## Crystals that contain cobalt: transverse speed of sound and density

For 19 crystals that contain cobalt, the transverse speed of sound and density were calculated with PET-OMat-S in UPET and collected in the table below.

```
crystal              transverse speed of sound (km/s)  density (g/cm³)
Al3CoNiCu (P3m1)                                  3.2             5.92
Al6Co2Cu3Rh (Cmmm)                                3.1             6.24
CoNi3B4 (Pm)                                      3.9             7.25
TiCo6Si3Ge3 (P3m1)                                3.9             7.27
Fe7CoB4 (Cmm2)                                    4.1             7.59
Ti5Co11 (P4mm)                                    2.9             7.71
Zr3TiCo4Sb4 (P-43m)                               3.2             7.82
HfNbCo4Si4 (Cmmm)                                 3.5             7.84
Fe7Co5Ni2 (P2/m)                                  2.4             8.31
FeCoNi (Pmc2_1)                                   2.7             8.68
Hf3Co4Ni2Si6 (C2/m)                               3.1             8.73
Co9Rh (Amm2)                                      3.1             9.37
CoSn (CsCl type)                                  1.4             9.39
Ta2Co4Si3Ge (Amm2)                                2.9             9.58
CoAg3 (Cu3Au type)                                1.6             9.68
CoWSi2 (P4/mmm)                                   2.8             9.73
HfCo2 (cubic Laves)                               2.4            12.19
CoAu (P4/mmm)                                     1.8            14.58
CoNi3Pt4 (P4mm)                                   2.2            15.74
```

The highest density in the table belonged to CoNi3Pt4 (15.74 g/cm³), the lowest to Al3CoNiCu (5.92 g/cm³). In most pairs of crystals, the one with the higher density had the lower transverse speed of sound. Fe7CoB4 and Al3CoNiCu did not fit this. The density of Fe7CoB4 was higher (7.59 g/cm³ against 5.92 g/cm³), but its transverse speed of sound, 4.1 km/s, was higher than the 3.2 km/s of Al3CoNiCu. Another exception was found for HfNbCo4Si4, which had a higher density than Al6Co2Cu3Rh (7.84 g/cm³ and 6.24 g/cm³) but a transverse speed of sound that was higher (3.5 km/s and 3.1 km/s). With almost equal densities, 7.59 g/cm³ for Fe7CoB4 and 7.71 g/cm³ for Ti5Co11, the two crystals still differed clearly in transverse speed of sound: 4.1 km/s against 2.9 km/s.